Exercise on crystals of space group P4mm: density and mean nearest-neighbour distance

Using UPET 0.3.1 at the PET-MAD-S 1.6 level, we computed the density and mean nearest-neighbour distance of 9 crystals of space group P4mm. The table collects these results. No calculation is behind the mean atomic mass. The formula of each crystal determines it.

```json
[
  {"crystal": "Pb4TeSe2S", "density (g/cm³)": 7.7, "mean atomic mass (u)": 143.30, "mean nearest-neighbour distance (Å)": 2.9617},
  {"crystal": "BaPd2AsP", "density (g/cm³)": 7.0, "mean atomic mass (u)": 91.21, "mean nearest-neighbour distance (Å)": 2.6584},
  {"crystal": "SnPbBr2F2", "density (g/cm³)": 6.6, "mean atomic mass (u)": 87.29, "mean nearest-neighbour distance (Å)": 2.7300},
  {"crystal": "SnPbI2F2", "density (g/cm³)": 6.4, "mean atomic mass (u)": 102.95, "mean nearest-neighbour distance (Å)": 2.7982},
  {"crystal": "SnPbCl2F2", "density (g/cm³)": 6.0, "mean atomic mass (u)": 72.47, "mean nearest-neighbour distance (Å)": 2.6780},
  {"crystal": "Al2CuSn", "density (g/cm³)": 5.7, "mean atomic mass (u)": 59.05, "mean nearest-neighbour distance (Å)": 2.7203},
  {"crystal": "WMoSe6", "density (g/cm³)": 4.9, "mean atomic mass (u)": 94.20, "mean nearest-neighbour distance (Å)": 2.3349},
  {"crystal": "Y3Ti3Al2C2", "density (g/cm³)": 4.3, "mean atomic mass (u)": 48.83, "mean nearest-neighbour distance (Å)": 2.3642},
  {"crystal": "KSnO3", "density (g/cm³)": 4.2, "mean atomic mass (u)": 41.16, "mean nearest-neighbour distance (Å)": 2.1481}
]
```

Crystals with a higher density mostly have a larger mean nearest-neighbour distance as well, although this is a tendency rather than a strict rule. The tendency does not hold for BaPd2AsP and SnPbI2F2. The density of BaPd2AsP is higher, 7.0 g/cm³ against 6.4 g/cm³, but its mean nearest-neighbour distance, 2.6584 Å, is smaller than that of SnPbI2F2, 2.7982 Å. The series SnPbCl2F2 6.0 g/cm³, SnPbBr2F2 6.6 g/cm³, SnPbI2F2 6.4 g/cm³ changes only one element, down the same group, yet the density shows no steady trend. The density ranges from 4.2 g/cm³ for KSnO3 to 7.7 g/cm³ for Pb4TeSe2S.